VASP was used with PBE to calculate the volume per atom and density of 17 crystals of space group P6/mmm that contain arsenic. The table gives the results. The mean atomic mass is not a calculated result. It follows from the formula.

```
crystal     mean atomic mass (u)  volume per atom (Å³)  density (g/cm³)
Ca3As                         49                 29.88            2.711
ScGa2AsP2                     54                 31.30            2.841
Sc2GaSbAs2                    72                 39.22            3.043
Sc2InSbAs2                    79                 41.31            3.191
TiGe2As2                      69                 28.20            4.040
As3Te                         88                 30.61            4.779
AlAs5                         67                 21.49            5.172
GaIn3As2                      94                 28.43            5.491
HfGa2As2                      94                 28.26            5.497
As5S                          68                 20.43            5.509
InSb2As3                      97                 28.96            5.572
As2Se                         76                 20.64            6.136
InAs2                         88                 22.52            6.505
InAs                          95                 23.20            6.790
AsTe2                        110                 26.09            7.004
AgAs2                         86                 19.48            7.323
HoNb2As3                      96                 20.46            7.785
```

In most pairs of crystals, the one with the larger volume per atom has the lower density. AsTe2 and As5S break the tendency. With 26.09 Å³, the volume per atom of AsTe2 is larger than the 20.43 Å³ of As5S. Its density, 7.004 g/cm³, is higher than the 5.509 g/cm³ of As5S. The larger volume per atom belongs to AsTe2. So does the higher density. Heavier atoms explain this: 110 u on average for AsTe2, 68 u for As5S. Density equals mean atomic mass over volume per atom. Another counterexample is InSb2As3 compared with AlAs5. InSb2As3 has the larger volume per atom (28.96 Å³ vs. 21.49 Å³). Its density is higher (5.572 g/cm³ vs. 5.172 g/cm³). InSb2As3 is denser than AlAs5 despite its larger volume per atom. The explanation lies in the atoms. Those of InSb2As3 average 97 u. Those of AlAs5 average 67 u. Since density is mass per atom over volume per atom, this settles it.